## Calculated defect formation energy and density of states near the Fermi level of point defects in crystals that contain silicon

Listed below are 15 point defects in crystals that contain silicon together with their defect formation energy and density of states near the Fermi level. Each value comes from a calculation with PBEsol in VASP.

| crystal | crystal structure | defect | defect formation energy (eV) | DOS within 0.4 eV of the Fermi level (states/eV per atom) |
|---|---|---|---|---|
| W3MoSi8 | Cmmm | O interstitial, cell of 25 atoms | 1.237 | 0.17 |
| Co2PdPtSi4 | Pm | Si-on-Pd antisite, cell of 32 atoms | 2.122 | 0.30 |
| Si2Ge3Sn | P3m1 | Si-on-Ge antisite (next to 1 Si and 3 Sn), cell of 24 atoms | 0.064 | 0.08 |
| CoNiSi4 | C2/m | Si interstitial, cell of 37 atoms | 3.774 | 0.20 |
| ZrHfSi2 | Pmn2_1 | Zr vacancy, cell of 31 atoms | 4.120 | 0.37 |
| MoSi2C3 | P3m1 | C vacancy (site 5 of 6), cell of 47 atoms | 0.230 | 0.26 |
| Co3NiSi8 | Cmmm | Ni-on-Si antisite (next to 2 Co and 2 Ni), cell of 24 atoms | 1.234 | 0.42 |
| WSiC2 | P3m1 | W vacancy (site 1 of 2), −0.5% biaxial strain in the (0001) plane, cell of 31 atoms | 3.551 | 0.36 |
| NiPdSiGe | P2_1/m | Ge vacancy, cell of 31 atoms | 1.687 | 0.35 |
| HfSi | Pnma | Hf vacancy, cell of 31 atoms | 1.971 | 0.36 |
| Hf3Ti4TaSi8 | Pm | Hf-on-Ti antisite (site 3 of 4), cell of 32 atoms | -0.089 | 0.38 |
| TiSi2 | Cmcm | H interstitial, cell of 31 atoms | 1.020 | 0.30 |
| HfSi2 | Cmcm | O interstitial, cell of 31 atoms | -1.322 | 0.25 |
| ZrTi3Si8 | Cm | Ti vacancy (site 1 of 2), cell of 23 atoms | 3.632 | 0.31 |
| CaSi2 | CdI2 type | Ca vacancy, cell of 26 atoms | 2.672 | 0.25 |

Of the crystals in the table, the Ni-on-Si antisite in Co3NiSi8 has the highest density of states near the Fermi level, at 0.42 states/eV per atom, and the Si-on-Ge antisite in Si2Ge3Sn has the lowest, at 0.08 states/eV per atom. The defect formation energy does not follow the density of states near the Fermi level in any clear way across this set.

Each defect is neutral, and the pure elements serve as the source and sink for the atoms exchanged.